For 11 crystals of space group P4/mmm, the table shows volume per atom and density. These are results of PBEsol calculations run in VASP. Unlike the other columns, mean atomic mass follows from the formula alone.

| crystal | volume per atom (Å³) | density (g/cm³) | mean atomic mass (u) |
|---|---|---|---|
| CaLiO2 | 11.3 | 2.9 | 19.75 |
| YSc2N3 | 12.3 | 5.0 | 36.81 |
| Ca2AsH | 21.3 | 3.0 | 39.02 |
| SrHfTi2O6 | 11.3 | 6.7 | 45.78 |
| La2ZnSiO6 | 11.2 | 7.0 | 46.73 |
| TiAl4Ni15 | 10.9 | 7.9 | 51.81 |
| Ba3ZrNb2O9 | 14.0 | 6.6 | 55.53 |
| AlPb2SbO6 | 12.1 | 9.0 | 65.91 |
| In2AsN | 18.0 | 7.3 | 79.64 |
| In2AsP | 21.5 | 6.5 | 83.88 |
| CuAu3 | 15.6 | 17.4 | 163.61 |

- As a rule, though with exceptions, a crystal with a higher mean atomic mass here also has a higher density.
- One exception: In2AsP has a higher mean atomic mass than TiAl4Ni15, 83.88 u against 51.81 u, but a lower density, 6.5 g/cm³ against 7.9 g/cm³.
- More room per atom makes In2AsP less dense than TiAl4Ni15: 21.5 Å³, compared with 10.9 Å³. That outweighs the greater mean atomic mass of In2AsP, since density is mean atomic mass divided by volume per atom.
- At the top of the range in density stands CuAu3, with 17.4 g/cm³. At the bottom stands CaLiO2, with 2.9 g/cm³.